The table covers 9 crystals that contain selenium. Their band gap, mean nearest-neighbour distance, formation energy and effective hole mass were not measured but calculated, using PBE+D3(BJ) as implemented in VASP 6.6.1. With PBE+D3(BJ), calculated band gaps usually came out smaller than measured values.

```json
[
  {"crystal": "Ga8SeS7", "structure": "P3m1", "band gap (eV)": 1.484, "mean nearest-neighbour distance (Å)": 2.358, "formation energy (eV/atom)": -0.6974, "hole mass (mₑ)": 0.4},
  {"crystal": "Bi5Sb3Se12", "structure": "Pm", "band gap (eV)": 0.810, "mean nearest-neighbour distance (Å)": 2.763, "formation energy (eV/atom)": -0.3368, "hole mass (mₑ)": 2.4},
  {"crystal": "HgPbSe2", "structure": "R3m", "band gap (eV)": 0.639, "mean nearest-neighbour distance (Å)": 2.722, "formation energy (eV/atom)": -0.1508, "hole mass (mₑ)": 0.5},
  {"crystal": "As2Se2S", "structure": "C2/m", "band gap (eV)": 0.566, "mean nearest-neighbour distance (Å)": 2.504, "formation energy (eV/atom)": -0.1392, "hole mass (mₑ)": 0.2},
  {"crystal": "WMo3Te2SeS5", "structure": "Pm", "band gap (eV)": 0.430, "mean nearest-neighbour distance (Å)": 2.461, "formation energy (eV/atom)": -0.7306, "hole mass (mₑ)": 2.4},
  {"crystal": "Sb8Te5SeS6", "structure": "Pm", "band gap (eV)": 0.332, "mean nearest-neighbour distance (Å)": 2.667, "formation energy (eV/atom)": -0.2214, "hole mass (mₑ)": 0.3},
  {"crystal": "BiSbTeSe2", "structure": "P2/m", "band gap (eV)": 0.321, "mean nearest-neighbour distance (Å)": 2.893, "formation energy (eV/atom)": -0.2537, "hole mass (mₑ)": 0.1},
  {"crystal": "BiSbTeSe2", "structure": "R-3m", "band gap (eV)": 0.313, "mean nearest-neighbour distance (Å)": 2.907, "formation energy (eV/atom)": -0.2527, "hole mass (mₑ)": 0.1},
  {"crystal": "Sb4TeSe3S2", "structure": "Cm", "band gap (eV)": 0.297, "mean nearest-neighbour distance (Å)": 2.789, "formation energy (eV/atom)": -0.2733, "hole mass (mₑ)": 0.2}
]
```

Of all entries, Ga8SeS7 had the largest band gap, at 1.484 eV, and Sb4TeSe3S2 the smallest, at 0.297 eV. In most pairs of crystals, the one with the larger effective hole mass also had the larger band gap. WMo3Te2SeS5 and Ga8SeS7 did not fit this. The effective hole mass of WMo3Te2SeS5 was larger (2.4 mₑ against 0.4 mₑ), but its band gap, 0.430 eV, was smaller than the 1.484 eV of Ga8SeS7. The 5 crystals that contain tellurium averaged 0.339 eV in band gap, while all other crystals averaged 0.875 eV.